Results for crystals that contain silver: formation energy, density, volume per atom and density of states near the Fermi level

Calculations with optB88-vdW in VASP 6.6.1 gave the formation energy, density, volume per atom and density of states near the Fermi level of the 10 crystals that contain silver listed here.

```
crystal            formation energy (eV/atom)  density (g/cm³)  volume per atom (Å³)  DOS within 0.2 eV of the Fermi level (states/eV per atom)
CuAgIrRu (P3m1)                        0.1717           13.184                 14.63                                                      0.821
Hf2Ag (I4/mmm)                        -0.1321           12.567                 20.47                                                      0.431
Th2Ag (I4/mcm)                        -0.1000           11.262                 28.11                                                      1.331
Cu5Ag (P4/mmm)                         0.0491            9.095                 12.95                                                      0.299
In3Ni2Ag (Cmmm)                       -0.0925            8.169                 19.30                                                      0.510
Zr2Ag (I4/mmm)                        -0.1284            7.559                 21.26                                                      0.644
TiIn2Ag (P3m1)                         0.1144            7.502                 21.33                                                      0.738
In5Ag (P4/mmm)                         0.0112            7.421                 25.43                                                      0.448
LiAlAg2 (Heusler)                     -0.2704            6.551                 15.82                                                      0.277
ZnAgSi (P-6m2)                         0.2849            6.452                 17.27                                                      0.232
```

ZnAgSi had the highest formation energy in the table (0.2849 eV/atom), and LiAlAg2 had the lowest formation energy (-0.2704 eV/atom). No clear relation between volume per atom and formation energy was seen in this table. The volume per atom of Zr2Ag (21.26 Å³) was close to that of TiIn2Ag (21.33 Å³). Their formation energy, however, was clearly different, at -0.1284 eV/atom and 0.1144 eV/atom.